**Record of ionisation energy and surface energy for films with (10-10) faces**

This entry records the ionisation energy and surface energy of 13 films with (10-10) faces. The values came from PBE calculations run in GPAW 26.7.0.

```
crystal          crystal structure    film  ionisation energy (eV)  surface energy (J/m²)
Zn3Se2S(10-10)              P6_3mc   3.4 Å                    5.73                  0.228
HgS(10-10)                wurtzite  14.7 Å                    5.60                  0.163
ZnS(10-10)                wurtzite  10.0 Å                    6.01                  0.382
B6As2PN3(10-10)               P31m   8.9 Å                    4.49                 −1.034
KAlMo2O8(10-10)              P-3m1   4.9 Å                    6.30                  1.920
CdSe(10-10)               wurtzite  11.4 Å                    5.71                  0.244
CsInI2(10-10)                P-3m1   9.0 Å                    5.18                  0.069
PbSnS2(10-10)                 R-3m   3.6 Å                    4.35                  0.360
PbS(10-10)                  P6_3mc   3.6 Å                    4.24                  0.293
CdTe(10-10)                 P3_221   9.3 Å                    5.07                  0.272
MgTe(10-10)                 P6_3mc   4.0 Å                    5.77                  0.257
MgCd2O3(10-10)               P-3m1   5.6 Å                    5.57                  1.117
InSb(10-10)               wurtzite  16.1 Å                    4.53                  0.307
```

- The surface energy was highest for KAlMo2O8(10-10) (1.920 J/m²) and lowest for B6As2PN3(10-10) (−1.034 J/m²).
- No clear tendency linked the surface energy to the ionisation energy among these crystals.
- Although the ionisation energy was almost equal for B6As2PN3(10-10) and InSb(10-10) (4.49 eV, 4.53 eV), the surface energy was −1.034 J/m² for B6As2PN3(10-10) and 0.307 J/m² for InSb(10-10).